The table below lists the work function and surface energy of 11 films that contain niobium, calculated with PBEsol in Quantum ESPRESSO.

<table>
<tr><th>crystal</th><th>crystal structure</th><th>film</th><th>work function (eV)</th><th>surface energy (J/m²)</th></tr>
<tr><td>MgNb2O5(001)</td><td>Cmcm</td><td>14.7 Å</td><td>4.4</td><td>0.708</td></tr>
<tr><td>NbReGe4(100)</td><td>C2/m</td><td>12.4 Å</td><td>4.9</td><td>1.464</td></tr>
<tr><td>NbCu(11-20)</td><td>NiAs type</td><td>4.0 Å</td><td>4.3</td><td>1.574</td></tr>
<tr><td>NbAs2(100)</td><td>C2/m</td><td>12.2 Å</td><td>4.7</td><td>1.654</td></tr>
<tr><td>NbAs(110)</td><td>I4_1md</td><td>4.9 Å</td><td>4.7</td><td>1.800</td></tr>
<tr><td>TaNbSb2(010)</td><td>Imm2</td><td>11.1 Å</td><td>4.6</td><td>1.940</td></tr>
<tr><td>Nb2CS(11-20)</td><td>P6_3/mmc</td><td>6.5 Å</td><td>4.1</td><td>2.240</td></tr>
<tr><td>TaNb(100)</td><td>Cmmm</td><td>9.8 Å</td><td>3.7</td><td>2.665</td></tr>
<tr><td>NbVN2(100)</td><td>Imm2</td><td>5.7 Å</td><td>4.1</td><td>3.223</td></tr>
<tr><td>NbW3(010)</td><td>Cmmm</td><td>6.7 Å</td><td>4.9</td><td>3.398</td></tr>
<tr><td>Ta2NbN3(10-10)</td><td>P-62m</td><td>4.5 Å</td><td>4.6</td><td>3.662</td></tr>
</table>

Among these crystals, Ta2NbN3(10-10) shows the highest surface energy (3.662 J/m²), while MgNb2O5(001) shows the lowest (0.708 J/m²). Knowing the surface energy of a crystal in this table gives little indication of its work function.